Volume per atom, band gap and density of crystals that contain caesium

The table lists 7 crystals that contain caesium with their volume per atom, band gap and density. We calculate all values with PBEsol in ABINIT.

```
crystal	structure	volume per atom (Å³)	band gap (eV)	density (g/cm³)
CsK2Sb	Heusler	38.9	1.1	3.55
CsK2La3S6	C2/m	29.5	2.5	3.84
CsInMo2O8	P-3m1	20.1	4.2	3.91
Cs2AgSbCl6	Fm-3m	29.6	1.1	3.98
Cs2PtSi2	P-3m1	42.8	0.4	4.01
Cs2MgH2F2	I4/mmm	18.6	3.6	4.22
CsPbF3	cubic perovskite	22.4	2.6	5.90
```

At the top of the band gap scale stands CsInMo2O8, with 4.2 eV. At the bottom stands Cs2PtSi2, with 0.4 eV. The table shows a trend. The band gap is usually smaller in crystals whose volume per atom is larger. An exception is CsInMo2O8 against Cs2MgH2F2: CsInMo2O8 has the larger volume per atom of the two (20.1 Å³ against 18.6 Å³), yet its band gap of 4.2 eV is larger than that of Cs2MgH2F2 (3.6 eV).